Longitudinal speed of sound and Young's modulus of crystals that contain arsenic

Listed here are 13 crystals that contain arsenic together with their longitudinal speed of sound and Young's modulus. The values come from LDA calculations run in CP2K 2026.2. The mean atomic mass in the table follows from the chemical formula alone.

| crystal | structure | longitudinal speed of sound (km/s) | mean atomic mass (u) | Young's modulus (GPa) |
|---|---|---|---|---|
| GaInBiAs | Pmm2 | 3.54 | 117 | 62.7 |
| GaInSbAs | Pmm2 | 4.11 | 95 | 76.2 |
| AlGaIn2Sb2As2 | Pmm2 | 4.21 | 90 | 74.3 |
| In6SbAsP4 | C222 | 4.42 | 84 | 76.7 |
| Al3GaSb2As2 | Pm | 5.00 | 68 | 91.5 |
| AlGaIn2As2P2 | Fmm2 | 5.09 | 67 | 97.1 |
| Al2SbAs | P-4m2 | 5.24 | 63 | 92.6 |
| Ga2AsP | R3m | 5.54 | 61 | 126.3 |
| Al4SbAs3 | Pm-3m | 4.74 | 57 | 57.9 |
| ZnAl2SiAs4 | I-42m | 5.63 | 56 | 112.0 |
| Ga4AsP3 | P-43m | 5.87 | 56 | 133.3 |
| B4SbAs3 | P-43m | 7.19 | 49 | 277.7 |
| Al4As3P | Amm2 | 6.28 | 45 | 111.8 |

The Young's modulus ranges from 57.9 GPa for Al4SbAs3 to 277.7 GPa for B4SbAs3. Crystals with a higher Young's modulus tend to have a higher longitudinal speed of sound as well. Compare GaInSbAs with Al4SbAs3: the Young's modulus is 76.2 GPa for GaInSbAs and 57.9 GPa for Al4SbAs3, so GaInSbAs has the higher Young's modulus. Its longitudinal speed of sound, however, is lower, 4.11 km/s against 4.74 km/s. Not all of these crystals have necessarily been made. Calculations like these cannot tell, and some exist only on paper.